# Calculated values of ionisation energy, electron affinity and band gap for films that contain zinc

The table below lists the ionisation energy, electron affinity and band gap of 8 films that contain zinc. All values were calculated with r2SCAN+rVV10 in VASP 6.6.1. The crystal structures had been relaxed beforehand with a different method, PBEsol.

| crystal | crystal structure | film | ionisation energy (eV) | electron affinity (eV) | band gap (eV) |
|---|---|---|---|---|---|
| ZnSnSb2(110) | I-42d | 4.4 Å | 4.97 | 4.340 | 0.633 |
| BaZnAsF(100) | P4/nmm | 8.4 Å | 3.76 | 2.420 | 1.343 |
| MgZnO2(001) | I4_1/amd | 10.6 Å | 4.66 | 2.725 | 1.939 |
| MgZn4S5(100) | I-4 | 8.6 Å | 6.26 | 4.122 | 2.133 |
| Mg3Zn5Sn2O10(11-20) | – | 8 Å, Sn at the surface | 5.59 | 3.426 | 2.162 |
| MgZnSe2(11-20) | P3m1 | 8.2 Å | 6.35 | 3.386 | 2.964 |
| Zn2SeS(11-20) | R3m | 3.9 Å | 6.17 | 3.069 | 3.097 |
| MgZn2S3(11-20) | R3m | 7.7 Å | 6.51 | 3.103 | 3.403 |

- The ionisation energy is highest for MgZn2S3(11-20) (6.51 eV). It is lowest for BaZnAsF(100) (3.76 eV).
- The band gap and the ionisation energy mostly rise together in this table.
- BaZnAsF(100) and ZnSnSb2(110) form an exception. The band gap of BaZnAsF(100) (1.343 eV) is larger than that of ZnSnSb2(110) (0.633 eV). Even so, the ionisation energy of BaZnAsF(100) (3.76 eV) is lower than that of ZnSnSb2(110) (4.97 eV).
- Averaged over the 3 crystals that contain sulfur, the ionisation energy is 6.31 eV. For the remaining crystals the mean is 5.07 eV.